### Overview of elastic constant C12, shear modulus and elastic constant C11 for crystals that contain selenium

The table below lists the elastic constant C12, shear modulus and elastic constant C11 of 14 crystals that contain selenium, all calculated with vdW-DF-C09 in SIESTA.

```
crystal,C12 (GPa),shear modulus (GPa),C11 (GPa)
PtSeS (P-3m1),66.6,39.5,199.2
CdPbSeS (R3m),51.6,24.4,86.9
NbSe2 (P6_3/mmc),51.5,21.9,146.4
HgSe (zinc blende),49.8,9.9,60.1
CdSe (zinc blende),48.0,13.2,62.6
MgSe (zinc blende),41.2,15.8,58.9
Ge3Te2Se (P3m1),29.4,35.1,114.7
HfSeS (P-3m1),25.5,29.9,134.0
Al2TeSe (R3m),23.1,14.7,82.0
Li2Se (antifluorite),13.4,25.6,64.1
CaSn3Se4 (Pm-3m),13.4,30.2,137.3
K2Se (antifluorite),12.4,8.2,32.1
AlPSe4 (I-4),10.0,16.7,48.2
AlGaSe5 (I-4),1.9,24.4,64.7
```

On the whole, the shear modulus and the elastic constant C11 go up together: a higher shear modulus tends to come with a higher elastic constant C11. Ge3Te2Se and NbSe2 go the other way. Although the shear modulus of Ge3Te2Se (35.1 GPa) is higher than that of NbSe2 (21.9 GPa), the elastic constant C11 of Ge3Te2Se (114.7 GPa) is lower than that of NbSe2 (146.4 GPa).

AlPSe4 and CdSe are a further case. With a shear modulus of 16.7 GPa against 13.2 GPa, AlPSe4 has the higher shear modulus, and still its elastic constant C11 is lower: 48.2 GPa for AlPSe4, 62.6 GPa for CdSe. In terms of shear modulus, K2Se sits at the low end with 8.2 GPa and PtSeS at the high end with 39.5 GPa.